## Formation energy, transverse speed of sound and elastic constant C44 of crystals that contain lutetium

For 18 crystals that contain lutetium we compute the formation energy, transverse speed of sound and elastic constant C44 with PET-OMat-S, using UPET 0.3.1, and collect the results in the table below.

| crystal | structure | formation energy (eV/atom) | transverse speed of sound (km/s) | C44 (GPa) |
|---|---|---|---|---|
| LuCu5 | P6/mmm | -0.1889 | 2.179 | 40.7 |
| LuAl3 | Cu3Au type | -0.3836 | 3.310 | 62.6 |
| LuAlNiRe | F-43m | -0.0467 | 1.875 | 49.8 |
| Lu2Pd2Sn | P4/mbm | -0.9422 | 1.851 | 47.5 |
| LuScGaAu | F-43m | -0.6963 | 1.699 | 36.7 |
| Lu5Y2GaN8 | P4/mmm | -1.6101 | 3.600 | 124.3 |
| Lu5Sn3 | P6_3/mcm | -0.6750 | 2.235 | 45.6 |
| LiLu2ZnIn2 | P-6m2 | -0.3438 | 1.892 | 27.8 |
| LuH2 | fluorite | -0.6975 | 2.504 | 80.7 |
| LuZnInNi | F-43m | -0.3380 | 1.851 | 52.1 |
| LuGa2Pt | P4/mmm | -0.6972 | 1.736 | 43.7 |
| LuPtSn2 | P4/mmm | -0.6030 | 1.583 | 36.5 |
| LuCo3P2 | P6/mmm | -0.7944 | 3.123 | 68.6 |
| LuNbC2 | R-3m | -0.5544 | 3.996 | 167.8 |
| DyLuIr6B4 | P6/mmm | -0.6874 | 2.728 | 126.9 |
| LuTlTe2 | R-3m | -1.0157 | 1.549 | 22.7 |
| LuYFe4 | F-43m | -0.1031 | 2.245 | 46.9 |
| LuSc4N5 | I4/m | -1.9513 | 4.995 | 154.1 |

For the formation energy, LuAlNiRe marks the upper end of the table at -0.0467 eV/atom, and LuSc4N5 marks the lower end at -1.9513 eV/atom. We find no clear connection between the formation energy and the elastic constant C44 of these crystals. LuGa2Pt and DyLuIr6B4 have nearly the same formation energy, -0.6972 eV/atom and -0.6874 eV/atom, yet their elastic constant C44 differs clearly: 43.7 GPa against 126.9 GPa.